### Crystals that contain nitrogen: density and volume per atom

The table lists the density and volume per atom of 8 crystals that contain nitrogen, calculated with MACE-MPA-0 in MACE 0.3.16. The mean atomic mass requires no calculation beyond the formula and is given for reference.

```json
[
  {"crystal": "Mg2ZnSi3N6 (Cm)", "density (g/cm³)": 3.6, "mean atomic mass (u)": 24, "volume per atom (Å³)": 11.0},
  {"crystal": "Zr3Ti3MoN7 (Cm)", "density (g/cm³)": 6.6, "mean atomic mass (u)": 44, "volume per atom (Å³)": 10.9},
  {"crystal": "Ga5AsP2N2 (I-4m2)", "density (g/cm³)": 4.9, "mean atomic mass (u)": 51, "volume per atom (Å³)": 17.4},
  {"crystal": "ZrMoN2 (P6_3/mmc)", "density (g/cm³)": 8.0, "mean atomic mass (u)": 54, "volume per atom (Å³)": 11.1},
  {"crystal": "NbMoN2 (I4_1/amd)", "density (g/cm³)": 8.4, "mean atomic mass (u)": 54, "volume per atom (Å³)": 10.8},
  {"crystal": "Hf2Nb3VN6 (P3m1)", "density (g/cm³)": 9.8, "mean atomic mass (u)": 64, "volume per atom (Å³)": 10.9},
  {"crystal": "Ta3NbN5 (Cm)", "density (g/cm³)": 11.4, "mean atomic mass (u)": 78, "volume per atom (Å³)": 11.4},
  {"crystal": "Hf5SnN6 (C2/m)", "density (g/cm³)": 12.5, "mean atomic mass (u)": 91, "volume per atom (Å³)": 12.1}
]
```

Among the crystals listed, Hf5SnN6 has the highest density (12.5 g/cm³) and Mg2ZnSi3N6 the lowest (3.6 g/cm³). Mean atomic mass and density broadly go together in this set, with a higher mean atomic mass usually matched by a higher density. The tendency does not hold for Ga5AsP2N2 and Zr3Ti3MoN7. Although Ga5AsP2N2 has a higher mean atomic mass (51 u, against 44 u for Zr3Ti3MoN7), its density of 4.9 g/cm³ is lower than the 6.6 g/cm³ of Zr3Ti3MoN7. Density is the mean atomic mass divided by the volume per atom. For Ga5AsP2N2, the heavier atoms are outweighed by a larger volume per atom, 17.4 Å³ compared with 10.9 Å³ for Zr3Ti3MoN7, and Ga5AsP2N2 is therefore the less dense crystal. The 3 crystals that contain niobium have a mean density of 9.9 g/cm³, compared with 7.1 g/cm³ for the rest.